**Results for sheets that contain manganese: mean nearest-neighbour distance, density of states near the Fermi level, energy above the bulk and maximum atomic spin moment**

The following table gives calculated values of the mean nearest-neighbour distance, density of states near the Fermi level, energy above the bulk and maximum atomic spin moment for 8 sheets that contain manganese. All calculations were carried out with rev-vdW-DF2 in VASP.

```json
[
  {"crystal": "MnSeS", "form": "single layer", "mean nearest-neighbour distance (Å)": 2.360, "DOS within 0.2 eV of the Fermi level (states/eV per atom)": 0.43, "energy above the bulk (J/m²)": 0.3, "max. spin moment of an atom (μB)": 2.69},
  {"crystal": "Mn2As3P2Cl3", "form": "2 layers", "mean nearest-neighbour distance (Å)": 2.409, "DOS within 0.2 eV of the Fermi level (states/eV per atom)": 0.25, "energy above the bulk (J/m²)": 0.5, "max. spin moment of an atom (μB)": 3.96},
  {"crystal": "MnPSe3", "form": "2 layers", "mean nearest-neighbour distance (Å)": 2.322, "DOS within 0.2 eV of the Fermi level (states/eV per atom)": 0.41, "energy above the bulk (J/m²)": 0.3, "max. spin moment of an atom (μB)": 4.02},
  {"crystal": "Mn2TeSe", "form": "single layer", "mean nearest-neighbour distance (Å)": 2.422, "DOS within 0.2 eV of the Fermi level (states/eV per atom)": 0.60, "energy above the bulk (J/m²)": 0.4, "max. spin moment of an atom (μB)": 1.53},
  {"crystal": "MnInPCl", "form": "single layer", "mean nearest-neighbour distance (Å)": 2.541, "DOS within 0.2 eV of the Fermi level (states/eV per atom)": 0.60, "energy above the bulk (J/m²)": 0.4, "max. spin moment of an atom (μB)": 2.74},
  {"crystal": "MnNiTe2", "form": "single layer", "mean nearest-neighbour distance (Å)": 2.562, "DOS within 0.2 eV of the Fermi level (states/eV per atom)": 0.56, "energy above the bulk (J/m²)": 0.5, "max. spin moment of an atom (μB)": 3.26},
  {"crystal": "MnGa2S4", "form": "single layer", "mean nearest-neighbour distance (Å)": 2.317, "DOS within 0.2 eV of the Fermi level (states/eV per atom)": 0.33, "energy above the bulk (J/m²)": 0.4, "max. spin moment of an atom (μB)": 3.77},
  {"crystal": "MnOF", "form": "single layer", "mean nearest-neighbour distance (Å)": 1.897, "DOS within 0.2 eV of the Fermi level (states/eV per atom)": 0.24, "energy above the bulk (J/m²)": 0.3, "max. spin moment of an atom (μB)": 3.70}
]
```

The values of the maximum atomic spin moment spanned the range between Mn2TeSe, with 1.53 μB, and MnPSe3, with 4.02 μB. In most cases, a crystal with a higher density of states near the Fermi level than another had a smaller maximum atomic spin moment. An exception was found in MnPSe3 and MnOF. Although the density of states near the Fermi level was higher for MnPSe3 (0.41 states/eV per atom) than for MnOF (0.24 states/eV per atom), the maximum atomic spin moment of MnPSe3 was larger: 4.02 μB against 3.70 μB. Splitting the table into the 3 crystals that contain selenium and the rest gave mean values of the maximum atomic spin moment of 2.75 μB and 3.49 μB, respectively.